For 12 crystals of space group P-6m2, the table gives the elastic constant C33 and transverse speed of sound as calculated with PET-OMat-S in UPET.

```
crystal	C33 (GPa)	transverse speed of sound (km/s)
V5W2N7	790.1	4.9
Nb5C2N3	700.7	4.8
TiMo2N3	628.4	4.8
W3Mo2N5	580.3	3.2
NiIr5	511.4	2.4
NiRu3	484.8	3.5
MnFe2Co	427.7	3.7
Co2NiCu	330.5	2.9
La2Zn2CoNi7	239.2	2.5
AlCu2Ag	202.1	2.3
Mn3Pd	192.2	3.0
ScIn3C3	112.7	2.0
```

Of the crystals listed, V5W2N7 has the highest transverse speed of sound, at 4.9 km/s, and ScIn3C3 the lowest transverse speed of sound, at 2.0 km/s. The elastic constant C33 and the transverse speed of sound tend to increase together across the table.

The tendency does not hold for NiIr5 and Mn3Pd: the elastic constant C33 of NiIr5 is higher (511.4 GPa against 192.2 GPa), but its transverse speed of sound, 2.4 km/s, is lower than that of Mn3Pd, 3.0 km/s. A further exception is W3Mo2N5. Its elastic constant C33 of 580.3 GPa is higher than that of MnFe2Co (427.7 GPa), yet its transverse speed of sound of 3.2 km/s is lower than the 3.7 km/s of MnFe2Co. The 4 crystals that contain nitrogen have a mean transverse speed of sound of 4.4 km/s, the others one of 2.8 km/s.